Sheets that contain mercury: layer spacing, mean nearest-neighbour distance and energy above the bulk

VASP calculations at the r2SCAN+D3(BJ) level gave the layer spacing, mean nearest-neighbour distance and energy above the bulk of 6 sheets that contain mercury shown in the table.

```
crystal       form  layer spacing (Å)  mean nearest-neighbour distance (Å)  energy above the bulk (J/m²)
HgPbTe2   3 layers               8.50                                 2.89                           0.3
HgI2      3 layers               6.35                                 2.83                           0.2
HgPbSe2   3 layers               8.10                                 2.70                           0.3
HgSnSe2   3 layers               7.95                                 2.68                           0.4
HgPSe3    2 layers               6.80                                 2.27                           0.3
Hg4TeSO8  2 layers               4.65                                 1.81                           0.8
```

The layer spacing and the mean nearest-neighbour distance tend to increase together: crystals with a larger layer spacing mostly have a larger mean nearest-neighbour distance. The trend is broken by HgSnSe2 and HgI2. With 7.95 Å, HgSnSe2 has a larger layer spacing than HgI2 with 6.35 Å, but the mean nearest-neighbour distance of HgSnSe2 (2.68 Å) is smaller than that of HgI2 (2.83 Å). With 8.50 Å, HgPbTe2 has the largest layer spacing in the table, while Hg4TeSO8 has the smallest, 4.65 Å.